Films that contain tin: surface energy, mean nearest-neighbour distance and work function

The table lists the surface energy, mean nearest-neighbour distance and work function of 10 films that contain tin, calculated with PBEsol in GPAW.

\begin{tabular}{lrrrrr}
\hline
crystal & crystal structure & film & surface energy (J/m²) & mean nearest-neighbour distance (Å) & work function (eV) \\
\hline
InAuSn2(110) & P4/mmm & 7.3 Å & 0.475 & 2.9912 & 4.210 \\
AgAu2Sn(010) & Cmcm & 10.2 Å & 0.574 & 2.8844 & 4.649 \\
BaAu2Sn2(100) & P4/nmm & 9.5 Å & 0.717 & 2.8738 & 3.788 \\
Ge3Sn4(001) & C2/m & 6.1 Å & 0.383 & 2.7936 & 4.074 \\
CdSnAs2(11-20) & R-3m & 7.9 Å & 0.595 & 2.7063 & 4.689 \\
CdRh2Sn(110) & Heusler & 6.8 Å & 1.256 & 2.6988 & 4.685 \\
InAuPdSn(11-20) & P3m1 & 4.2 Å & 0.937 & 2.6852 & 4.342 \\
Mo3Sn(0001) & P6\_3/mmc & 7.0 Å & 1.693 & 2.6431 & 4.595 \\
VGeSn(010) & Fdd2 & 11.2 Å & 1.119 & 2.5991 & 4.336 \\
SnP(100) & I4mm & 5.7 Å & 0.817 & 2.5826 & 4.818 \\
\hline
\end{tabular}

Mo3Sn(0001) has the highest surface energy in the table (1.693 J/m²). The lowest surface energy is found for Ge3Sn4(001) (0.383 J/m²). With some exceptions, the crystals with larger mean nearest-neighbour distances are those with lower surface energies. CdRh2Sn(110) and SnP(100) run against this tendency. Although the mean nearest-neighbour distance of CdRh2Sn(110) is larger, 2.6988 Å as against 2.5826 Å, its surface energy (1.256 J/m²) is higher than that of SnP(100) (0.817 J/m²). CdSnAs2(11-20) and CdRh2Sn(110) have nearly the same mean nearest-neighbour distance (2.7063 Å and 2.6988 Å) but clearly different surface energies (0.595 J/m² and 1.256 J/m²).